## Table of maximum zone-centre phonon frequency without LO shift and minimum optical phonon frequency for crystals of space group Amm2

The values below are calculated, not measured. They give the maximum zone-centre phonon frequency without LO shift and minimum optical phonon frequency of 8 crystals of space group Amm2, from PBE+D3(BJ) runs in the unnamed plane-wave code. The mean atomic mass comes from the formula alone, not from the calculations.

| crystal | mean atomic mass (u) | max. phonon at Γ, no LO shift (cm⁻¹) | min. optical phonon at Γ (cm⁻¹) |
|---|---|---|---|
| AlB5P3N3 | 18.0 | 1570.6 | -250.2 |
| GaB5P3N3 | 21.6 | 1573.3 | -209.6 |
| InB5P3N3 | 25.3 | 1619.3 | -250.5 |
| CaHgH3F | 43.8 | 1399.5 | -1420.4 |
| La2I3Cl3 | 95.6 | 212.5 | 54.1 |
| Au2IF | 135.0 | 257.8 | 64.0 |
| Au2ICl | 139.1 | 231.1 | 54.5 |
| Au2IBr | 150.2 | 192.8 | 45.4 |

The maximum zone-centre phonon frequency without LO shift ranges from 192.8 cm⁻¹ for Au2IBr to 1619.3 cm⁻¹ for InB5P3N3. As a rule, the mean atomic mass is lower where the maximum zone-centre phonon frequency without LO shift is higher. The rule does not always hold.

Among the departures from this tendency is InB5P3N3. Its maximum zone-centre phonon frequency without LO shift of 1619.3 cm⁻¹ exceeds the 1570.6 cm⁻¹ of AlB5P3N3, whereas its mean atomic mass (25.3 u) is higher than the 18.0 u found for AlB5P3N3. Group the crystals that contain iodine. There are 4 of them, with a mean maximum zone-centre phonon frequency without LO shift of 223.6 cm⁻¹. The others average 1540.7 cm⁻¹. The series Au2IF 257.8 cm⁻¹, Au2ICl 231.1 cm⁻¹, Au2IBr 192.8 cm⁻¹ replaces one element by heavier members of its group. The maximum zone-centre phonon frequency without LO shift falls each time. Read negative entries as imaginary frequencies. Where one appears, the structure is not stable in this form. The calculations say nothing about whether each crystal can be made. Some of them exist only on paper.